None of the numbers below were measured. The band gaps of these 16 crystals of space group P1 were calculated with LDA in SIESTA. The crystal structures were relaxed beforehand with r2SCAN, a different method from the one used for these values. The mean atomic mass is not a calculated result. It follows directly from each crystal's formula.

| crystal | mean atomic mass (u) | band gap (eV) |
|---|---|---|
| Cd4TeSeS2 | 90 | 0.4 |
| ZnCd5W2N8 | 69 | 1.4 |
| HfTi7O16 | 32 | 2.3 |
| ScAl4GaIn2O12 | 32 | 2.3 |
| Mg2InCuSe4 | 68 | 0.0 |
| Al5Ga3In4As6P6 | 60 | 0.6 |
| Si3Ge2Sn3 | 73 | 0.0 |
| Sc4AlGa2BN8 | 29 | 1.5 |
| Zn5CdW2N8 | 57 | 2.4 |
| AlGa7In4As6P6 | 67 | 0.3 |
| AlCuS2 | 39 | 1.0 |
| KNaLi6Pb2O8 | 36 | 1.6 |
| Y2Sc4AlGaN8 | 35 | 0.4 |
| Hg2GeSnSb3P | 124 | 0.0 |
| Hg2GeSnBi3P | 156 | 0.0 |
| Nb2PtIrW2Mo2 | 142 | 0.0 |

Crystals with a higher mean atomic mass tend to have a smaller band gap, though not in every case. Zn5CdW2N8 and Sc4AlGa2BN8 go against this trend. Zn5CdW2N8 has the higher mean atomic mass (57 u against 29 u), yet its band gap is larger, at 2.4 eV against 1.5 eV. Likewise, ZnCd5W2N8 has a higher mean atomic mass than Y2Sc4AlGaN8 (69 u and 35 u respectively), yet its band gap is larger: 1.4 eV, compared with 0.4 eV for Y2Sc4AlGaN8. The 3 crystals that contain oxygen have a mean band gap of 2.1 eV, compared with 0.6 eV for the rest. With 69 u and 68 u, ZnCd5W2N8 and Mg2InCuSe4 are almost twins in mean atomic mass. Their band gap is another matter: 1.4 eV for ZnCd5W2N8, 0.0 eV for Mg2InCuSe4.